Maximum atomic spin moment and band gap of crystals that contain oxygen

The table below lists the maximum atomic spin moment and band gap of 14 crystals that contain oxygen, as calculated with PBEsol+U in SIESTA. Relaxation of the crystal structures had been carried out beforehand with PBE. Unlike the other columns, the mean atomic mass is obtained from the formula alone and not from the calculations.

| crystal | structure | max. spin moment of an atom (μB) | band gap (eV) | mean atomic mass (u) |
|---|---|---|---|---|
| FeCuC2O6 | R-3 | 4.125 | 0.317 | 23.9 |
| CoO | I-4m2 | 2.548 | 0.520 | 37.5 |
| SrCrO2 | P4/mmm | 3.550 | 0.766 | 42.9 |
| CrPbO2 | P4/mmm | 3.562 | 0.904 | 72.8 |
| NaMnAsO4 | Pnma | 4.656 | 1.631 | 31.0 |
| Hf2TiVO8 | P-42m | 1.007 | 1.750 | 48.6 |
| GaFeSb2O6 | R3 | 4.171 | 1.824 | 46.5 |
| Ti2MnNiO6 | R3 | 4.487 | 1.862 | 30.5 |
| FeHO2 | Pnma | 4.167 | 1.917 | 22.2 |
| Ti2MnZnO6 | R3 | 4.595 | 2.247 | 31.2 |
| LiNbMnO4 | P4_322 | 4.593 | 2.438 | 31.3 |
| FeSO4 | Cmcm | 3.735 | 2.608 | 25.3 |
| MgFeS2O8 | Amm2 | 3.734 | 2.827 | 22.7 |
| MgNiO2 | R-3m | 1.701 | 3.070 | 28.7 |

Among the crystals listed, NaMnAsO4 has the largest maximum atomic spin moment, at 4.656 μB, and Hf2TiVO8 the smallest, at 1.007 μB. The values of the mean atomic mass and of the maximum atomic spin moment appear largely unrelated in the present selection. The 4 crystals that contain manganese have a mean maximum atomic spin moment of 4.583 μB, against 3.230 μB for the remaining entries.